This table covers electronic permittivity, density and band gap for 6 crystals of space group P-4m2. The numbers come from calculations. They were run in the unnamed plane-wave code with PBE.

```
crystal    electronic relative permittivity  density (g/cm³)  band gap (eV)
Zr3HfO8                                 5.4             6.98            4.1
HfTi3O8                                 7.2             5.94            2.4
ZrHfTi2O8                               6.7             6.31            2.4
GeSnC14                                 7.1             4.86            1.7
Al2GaInP4                               9.4             3.40            1.6
CdZnS2                                  6.1             4.38            1.4
```

A larger band gap mostly goes with a higher density. The link is not strict. Al2GaInP4 and CdZnS2 break this trend. Al2GaInP4 has the larger band gap of the two, 1.6 eV against 1.4 eV. Yet its density is lower: 3.40 g/cm³ against 4.38 g/cm³. The mean band gap is 3.0 eV for the 3 crystals that contain oxygen. It is 1.6 eV for the remaining ones. The top value of the band gap belongs to Zr3HfO8: 4.1 eV. The bottom value belongs to CdZnS2: 1.4 eV.

PBE tends to underestimate band gaps. Measured values are usually larger.